Crystals of three elements: mean nearest-neighbour distance and density

Listed are 13 crystals of three elements together with their mean nearest-neighbour distance and density. The values were calculated in MACE with MACE-MPA-0. Unlike the other columns, the mean atomic mass is obtained from the formula alone and not from the calculations.

```
crystal     structure  mean nearest-neighbour distance (Å)  density (g/cm³)  mean atomic mass (u)
SnSiO4         I4_1md                                 1.82              5.7                  35.1
AlIn3Sb4        P-43m                                 2.76              5.2                 107.3
Cu3Ag3Sn2        R-3m                                 2.69              9.1                  94.0
Li6PtPb2        P-62m                                 2.75              6.4                  72.3
Y2Sc3N5          R-3m                                 2.32              4.9                  38.3
MnFe2Pt         P-6m2                                 2.53             11.8                  90.4
Nb4CN3           Amm2                                 2.24              8.0                  53.2
NiIrSi2            Pm                                 2.34              9.5                  76.8
CoRu2W         P4/mmm                                 2.66             13.7                 111.2
Zn3Al6In           P1                                 2.71              4.5                  47.3
GeSnTe2            Cm                                 2.92              6.0                 111.6
AlCoGe         P4/nmm                                 2.43              5.9                  52.8
Co2Pt3Si10     I4/mmm                                 2.39              7.3                  65.6
```

At the upper end of the mean nearest-neighbour distance values stands GeSnTe2, with 2.92 Å. At the lower end stands SnSiO4, with 1.82 Å. Crystals with a higher mean atomic mass tend, on the whole, to have a larger mean nearest-neighbour distance as well. One departure from this pattern concerns NiIrSi2 and Zn3Al6In. The mean atomic mass of NiIrSi2 is higher (76.8 u against 47.3 u), while its mean nearest-neighbour distance is smaller (2.34 Å against 2.71 Å).